### Calculated values of elastic constant C12, density and maximum zone-centre phonon frequency without LO shift for crystals that contain zirconium

For 6 crystals that contain zirconium, the table gives the elastic constant C12, density and maximum zone-centre phonon frequency without LO shift. The values come from calculations with r2SCAN, carried out in the unnamed plane-wave code.

```
crystal,C12 (GPa),density (g/cm³),"max. phonon at Γ, no LO shift (cm⁻¹)"
ZrSiO4 (F-43m),101.22,2.175,1067.2
ZrZnAgC2 (I-4m2),108.39,5.067,625.0
ZrMoSi2 (R-3m),93.17,5.814,358.2
ZrHfTi2N4 (I-4m2),130.43,8.127,567.7
ZrAg (P4/nmm),92.22,8.262,211.6
ZrHfAsC (P4/mmm),132.10,8.951,376.3
```

As a rule, a higher maximum zone-centre phonon frequency without LO shift goes with a lower density, though the rule need not hold for every pair. Compare ZrHfTi2N4 with ZrMoSi2. The maximum zone-centre phonon frequency without LO shift is 567.7 cm⁻¹ for ZrHfTi2N4 and 358.2 cm⁻¹ for ZrMoSi2. The density, however, is 8.127 g/cm³ for ZrHfTi2N4 and 5.814 g/cm³ for ZrMoSi2, so it is higher for ZrHfTi2N4. The density ranges from 2.175 g/cm³ for ZrSiO4 to 8.951 g/cm³ for ZrHfAsC.